Elastic constant C12 and Debye temperature of crystals that contain magnesium

For 17 crystals that contain magnesium, elastic constant C12 and Debye temperature were calculated with MACE-MPA-0 in MACE 0.3.16, and the table gives the results.

```
crystal       structure  C12 (GPa)  elastic Debye temperature (K)
Mg3ZnSi2O8         R-3m     102.49                            779
Mg4SiPbO8         F-43m     108.06                            568
Mg4SiGeO8           I-4      80.37                            525
MgAlGa3CdO8         R3m     119.04                            523
MgZnO2             P3m1     106.61                            471
Mg3Zn4O7            R3m      92.91                            468
MgFeCo2          P4/mmm      90.22                            466
Mg2ZnCdO4          P4mm      79.54                            444
Mg3Si2GeP6         P31m      44.11                            305
Mg14InSb          P-6m2      28.70                            285
MgCu5O6            P3m1     134.50                            284
Mg4Bi2O          I4/mmm      21.50                            253
MgTl2N2            R-3m      64.03                            241
BaMg2Sb2          P-3m1      25.62                            238
Li2MgPb        P6_3/mmc      26.73                            235
Mg2ZnCdAgAu       P-6m2      76.07                            194
MgPb3        Cu3Au type      35.66                            114
```

Debye temperature ranges from 114 K for MgPb3 to 779 K for Mg3ZnSi2O8. A higher Debye temperature tends to go with a higher elastic constant C12, though not without exceptions. Mg4SiGeO8 and MgCu5O6 go against this tendency. The Debye temperature of Mg4SiGeO8 is 525 K and that of MgCu5O6 is 284 K, but the elastic constant C12 of Mg4SiGeO8, 80.37 GPa, is lower than that of MgCu5O6, 134.50 GPa. Averaged over the 4 crystals that contain silicon, the Debye temperature is 544 K, against 324 K for the rest. Mg14InSb and MgCu5O6 have nearly the same Debye temperature, 285 K and 284 K, but clearly different elastic constants C12, 28.70 GPa and 134.50 GPa.